## Table of band gaps for crystals of space group P-3m1

Calculated band gaps are given here for 12 crystals of space group P-3m1. The method is HSEsol, and the program is the unnamed code. These calculations start from structures relaxed with rVV10. No calculation enters the mean atomic mass. It is fixed by the composition.

| crystal | band gap (eV) | mean atomic mass (u) |
|---|---|---|
| GeSnO4 | 3.01 | 42.6 |
| Lu2Ge2O5 | 1.46 | 63.9 |
| Hf3Se2S4 | 1.29 | 91.3 |
| Y2Ge2Te5 | 1.29 | 106.8 |
| GeSnS4 | 1.19 | 53.3 |
| In2Ge2O5 | 1.01 | 50.5 |
| Ge2Sb2Te5 | 0.59 | 114.1 |
| Pb2Sb2O5 | 0.52 | 82.0 |
| Ga2Ge2Te5 | 0.00 | 102.5 |
| Ti2CCl2 | 0.00 | 35.7 |
| Co2CCl2 | 0.00 | 40.2 |
| Au2Ge2Te5 | 0.00 | 130.8 |

In this table the mean atomic mass and the band gap show no clear relation. Crystals that contain oxygen number 4. Their band gap averages 1.50 eV. The rest average 0.55 eV.